For 8 crystals with the zinc-blende structure, the density, mean nearest-neighbour distance and band gap were calculated with PBEsol+D3(BJ)-ATM using the unnamed plane-wave code. The results are tabulated below.

```
crystal  density (g/cm³)  mean nearest-neighbour distance (Å)  band gap (eV)
HgSe               8.277                                 2.63            0.0
HgTe               8.168                                 2.79            0.0
GaN                6.198                                 1.94            1.8
ZnTe               5.933                                 2.60            1.4
AlSb               4.352                                 2.64            1.1
AlAs               3.795                                 2.44            1.3
AlN                3.293                                 1.89            3.2
BeS                2.464                                 2.08            2.9
```

In general, the mean nearest-neighbour distance was smaller where the band gap was larger. An exception appeared between ZnTe and AlAs. The band gap was 1.4 eV for ZnTe and 1.3 eV for AlAs, but the mean nearest-neighbour distance was 2.60 Å and 2.44 Å, so the mean nearest-neighbour distance of ZnTe was larger.